The mean nearest-neighbour distance and density of states near the Fermi level given below for 8 sheets that contain selenium were obtained from r2SCAN+rVV10 calculations performed with the unnamed code.

```
crystal,form,mean nearest-neighbour distance (Å),DOS within 0.2 eV of the Fermi level (states/eV per atom)
TaFeSe4,single layer,2.441,0.24
CrSe2,"turned 180°, Se over Se",2.487,0.60
TaSn2SeS5,single layer,2.488,0.20
Ti2TaSe6,single layer,2.553,0.42
TaSnSe4,single layer,2.617,0.40
TiNbSe,2 layers,2.654,0.57
SnPbTeSe2,2 layers,2.840,0.29
Bi3Se4,2 layers,2.901,0.35
```

The values of density of states near the Fermi level span the interval between 0.20 states/eV per atom, for TaSn2SeS5, and 0.60 states/eV per atom, for CrSe2. The data do not reveal any clear connection between the mean nearest-neighbour distance and the density of states near the Fermi level. Taking the 3 entries that contain tin separately, we obtain a mean density of states near the Fermi level of 0.30 states/eV per atom, against 0.44 states/eV per atom for the rest of the table.